Computed formation energy and volume per atom of crystals of space group Pmn2_1 that contain phosphorus

For 9 crystals of space group Pmn2_1 that contain phosphorus we calculated the formation energy and volume per atom with PBEsol in VASP, and the table collects the results. The column with the mean atomic mass needs no calculation at all. You can read it off the formula. Keep in mind that a calculation of this kind cannot show whether each of these crystals can actually be made. Some of them exist only on paper.

| crystal | formation energy (eV/atom) | volume per atom (Å³) | mean atomic mass (u) |
|---|---|---|---|
| GaInSbP | -0.13 | 26.51 | 84.3 |
| AlSbAsP | -0.05 | 24.57 | 63.7 |
| Al2AsP | -0.50 | 21.65 | 40.0 |
| Ga2AsP | -0.34 | 21.32 | 61.3 |
| InBAsP | 0.01 | 18.67 | 57.9 |
| InPt2P | -0.46 | 16.81 | 134.0 |
| RuWP2 | -0.47 | 13.69 | 86.7 |
| MnCoP2 | -0.77 | 11.03 | 44.0 |
| MnFeCo2P2 | -0.69 | 10.66 | 48.4 |

If you scan the formation energy column, the top value belongs to InBAsP with 0.01 eV/atom and the bottom value to MnCoP2 with -0.77 eV/atom. As a rough pattern, crystals with a larger volume per atom also tend to have a higher formation energy, though not every pair follows it. GaInSbP and InBAsP go against the trend. GaInSbP has the larger volume per atom of the two (26.51 Å³ versus 18.67 Å³), but its formation energy of -0.13 eV/atom is lower than the 0.01 eV/atom we get for InBAsP.